For 6 crystals of two elements we now have formation energy, mean nearest-neighbour distance and density, calculated at the PET-OMat-S level in UPET 0.3.1. They are all in the table.

```
crystal,formation energy (eV/atom),mean nearest-neighbour distance (Å),density (g/cm³)
NbAl2 (Fddd),-0.0328,2.7572,4.7
InSe (NiAs type),-0.3995,2.9888,6.1
FeCo2 (CdI2 type),0.0418,2.4794,8.6
CoNi (R-3m),0.0079,2.4730,9.1
Co5Pd3 (P-6m2),0.0683,2.5249,10.0
Au3W5 (Im-3m),0.6115,2.7856,18.8
```

On the whole, crystals with a higher formation energy also have a higher density, though not every pair follows this. Compare NbAl2 with InSe: formation energy is -0.0328 eV/atom and -0.3995 eV/atom, density is 4.7 g/cm³ and 6.1 g/cm³. So NbAl2 has the higher formation energy but the lower density. Au3W5 comes out with the highest formation energy, 0.6115 eV/atom. The lowest formation energy belongs to InSe, at -0.3995 eV/atom.